Here we compare 8 crystals that contain sodium by their minimum direct gaps. The values are not measured but calculated, with G0W0@LDA in ABINIT. The calculations use structures that had previously been relaxed with r2SCAN. The mean atomic mass needs no calculation of this kind, since it follows from the formula alone.

| crystal | structure | minimum direct gap (eV) | mean atomic mass (u) |
|---|---|---|---|
| NaN3 | C2/m | 7.7 | 16.3 |
| NaBr | rock salt | 6.5 | 51.4 |
| NaI | rock salt | 5.5 | 74.9 |
| NaCdCl3 | cubic perovskite | 4.9 | 48.4 |
| KNaSe | half-Heusler | 3.4 | 47.0 |
| RbNaSe | half-Heusler | 3.2 | 62.5 |
| CsNaSe | half-Heusler | 3.0 | 78.3 |
| NaLi2Sb | Heusler | 2.5 | 39.7 |

Ordering the crystals by mean atomic mass does not bring any evident order to their minimum direct gap. The 3 crystals that contain selenium have a mean minimum direct gap of 3.2 eV, the others one of 5.4 eV.